Crystals of space group F-43m: density, volume per atom and formation energy

Calculated density, volume per atom and formation energy of 9 crystals of space group F-43m. Method SevenNet-l3i5, program SevenNet. Not all crystals listed here are necessarily possible to make. Some exist only on paper, and calculations like these do not settle the question.

| crystal | density (g/cm³) | volume per atom (Å³) | formation energy (eV/atom) |
|---|---|---|---|
| ZrInNi4 | 8.901 | 13.706 | −0.406 |
| BaZrNbSnO6 | 6.112 | 14.566 | −2.529 |
| LiMn4CuS8 | 3.905 | 16.607 | −0.649 |
| CuAgPtSn | 12.026 | 16.750 | −0.149 |
| VCr4CuS8 | 3.862 | 17.783 | −0.702 |
| TiGeO4 | 2.204 | 23.167 | −2.320 |
| AlInP2 | 3.604 | 23.470 | −0.417 |
| HfGeO4 | 3.405 | 25.616 | −2.477 |
| CsRbZrCl6 | 2.889 | 33.361 | −2.014 |

Mostly, a crystal with a larger volume per atom has a lower density. An exception is CuAgPtSn: its volume per atom is larger than that of BaZrNbSnO6 (16.750 Å³ against 14.566 Å³), yet its density is higher (12.026 g/cm³ against 6.112 g/cm³). Although its volume per atom is larger, CuAgPtSn has the higher density of the two. Its mean atomic mass, 121.30 u compared with 53.62 u for BaZrNbSnO6, more than makes up for the extra volume.